Point defects in crystals that contain selenium, with density of states near the Fermi level and maximum shift of a host atom

We calculated the density of states near the Fermi level and maximum shift of a host atom of 7 point defects in crystals that contain selenium with r2SCAN, using the unnamed plane-wave code. The table collects the results.

```
crystal,crystal structure,defect,DOS within 0.4 eV of the Fermi level (states/eV per atom),max. shift of a host atom (Å)
AgSe,zinc blende,"Se vacancy, cell of 31 atoms",0.766,0.63
Ti5Se4,I4/m,"Se interstitial, cell of 28 atoms",0.681,1.55
TaNb3Se8,P2/m,"Se vacancy (site 3 of 4), cell of 23 atoms",0.591,0.39
Mg4P2Se,P4/mmm,"P-on-Se antisite, cell of 28 atoms",0.430,0.11
ZrHfTaSe6,–,"Se vacancy (next to 1 Hf and 2 Zr), sheet, cell of 26 atoms",0.387,0.48
TaMo3Se8,–,"Se vacancy (site 4 of 4), sheet, cell of 35 atoms",0.358,0.21
Cu3SbSe4,Pmn2_1,"Cu vacancy (site 2 of 2), cell of 31 atoms",0.338,0.12
```

- The maximum shift of a host atom ranges from 0.11 Å for the P-on-Se antisite in Mg4P2Se up to 1.55 Å for the Se interstitial in Ti5Se4.
- Crystals with a higher density of states near the Fermi level mostly have a larger maximum shift of a host atom too.
- The Se vacancy in TaMo3Se8 and the P-on-Se antisite in Mg4P2Se are one counterexample. The density of states near the Fermi level of the P-on-Se antisite in Mg4P2Se (0.430 states/eV per atom) is higher than that of the Se vacancy in TaMo3Se8 (0.358 states/eV per atom), but the maximum shift of a host atom of the P-on-Se antisite in Mg4P2Se (0.11 Å) is smaller than that of the Se vacancy in TaMo3Se8 (0.21 Å).